Crystals that contain copper: volume per atom and density

For 13 crystals that contain copper, unnamed-code calculations at the PBE level give the volume per atom and density shown below. Mean atomic masses are fixed by the formulas and need no calculation.

```json
[
  {"crystal": "VCuSi3", "structure": "P4mm", "mean atomic mass (u)": 39.7, "volume per atom (Å³)": 15.8, "density (g/cm³)": 4.19},
  {"crystal": "CuO", "structure": "rock salt", "mean atomic mass (u)": 39.8, "volume per atom (Å³)": 9.6, "density (g/cm³)": 6.92},
  {"crystal": "NaCu", "structure": "WC type", "mean atomic mass (u)": 43.3, "volume per atom (Å³)": 17.7, "density (g/cm³)": 4.06},
  {"crystal": "Ti2Ga3Cu3Si8", "structure": "P1", "mean atomic mass (u)": 45.0, "volume per atom (Å³)": 14.8, "density (g/cm³)": 5.04},
  {"crystal": "CuSi", "structure": "WC type", "mean atomic mass (u)": 45.8, "volume per atom (Å³)": 13.2, "density (g/cm³)": 5.75},
  {"crystal": "CuP", "structure": "WC type", "mean atomic mass (u)": 47.3, "volume per atom (Å³)": 15.0, "density (g/cm³)": 5.25},
  {"crystal": "Sc3Cu2", "structure": "Pm-3m", "mean atomic mass (u)": 52.4, "volume per atom (Å³)": 23.6, "density (g/cm³)": 3.68},
  {"crystal": "Cu2Cl", "structure": "cubic Laves", "mean atomic mass (u)": 54.2, "volume per atom (Å³)": 15.6, "density (g/cm³)": 5.75},
  {"crystal": "Cu3AuH3", "structure": "Pm-3m", "mean atomic mass (u)": 55.8, "volume per atom (Å³)": 9.2, "density (g/cm³)": 10.07},
  {"crystal": "Ni3Cu", "structure": "P-6m2", "mean atomic mass (u)": 59.9, "volume per atom (Å³)": 11.1, "density (g/cm³)": 8.92},
  {"crystal": "NiCu2", "structure": "P-62m", "mean atomic mass (u)": 61.9, "volume per atom (Å³)": 11.5, "density (g/cm³)": 8.91},
  {"crystal": "Cu2Pt", "structure": "cubic Laves", "mean atomic mass (u)": 107.4, "volume per atom (Å³)": 13.0, "density (g/cm³)": 13.68},
  {"crystal": "TlCuI3", "structure": "cubic perovskite", "mean atomic mass (u)": 129.7, "volume per atom (Å³)": 34.1, "density (g/cm³)": 6.31}
]
```

Volume per atom ranges from 9.2 Å³ for Cu3AuH3 to 34.1 Å³ for TlCuI3. As density rises, volume per atom mostly falls.

Compare TlCuI3 with Ti2Ga3Cu3Si8. With 6.31 g/cm³, TlCuI3 has the higher density (against 5.04 g/cm³), yet its volume per atom of 34.1 Å³ is larger than the 14.8 Å³ of Ti2Ga3Cu3Si8. TlCuI3 is denser than Ti2Ga3Cu3Si8 despite its larger volume per atom, because its atoms are heavier on average: 129.7 u against 45.0 u. Density is the mean atomic mass divided by the volume per atom, so the heavier atoms outweigh the extra room.